**Table of density of states near the Fermi level and Fermi velocity for crystals with the fcc structure**

The density of states near the Fermi level and Fermi velocity below were calculated for 6 crystals with the fcc structure with PBE, using CP2K 2026.2. The structures were relaxed beforehand with PBEsol, a different method.

| crystal | DOS within 0.2 eV of the Fermi level (states/eV per atom) | mean Fermi velocity (×10⁵ m/s) |
|---|---|---|
| Ti | 1.617 | 3.598 |
| Ru | 1.037 | 7.042 |
| Ta | 1.166 | 5.820 |
| Au | 0.285 | 13.331 |
| Ir | 0.902 | 7.987 |
| Rh | 1.264 | 6.244 |

Where the Fermi velocity is higher, the density of states near the Fermi level is usually lower. Compare Rh and Ta: the Fermi velocity of Rh is higher (6.244 ×10⁵ m/s against 5.820 ×10⁵ m/s), but its density of states near the Fermi level is higher (1.264 states/eV per atom against 1.166 states/eV per atom). Of all entries, Ti has the highest density of states near the Fermi level (1.617 states/eV per atom) and Au the lowest density of states near the Fermi level (0.285 states/eV per atom).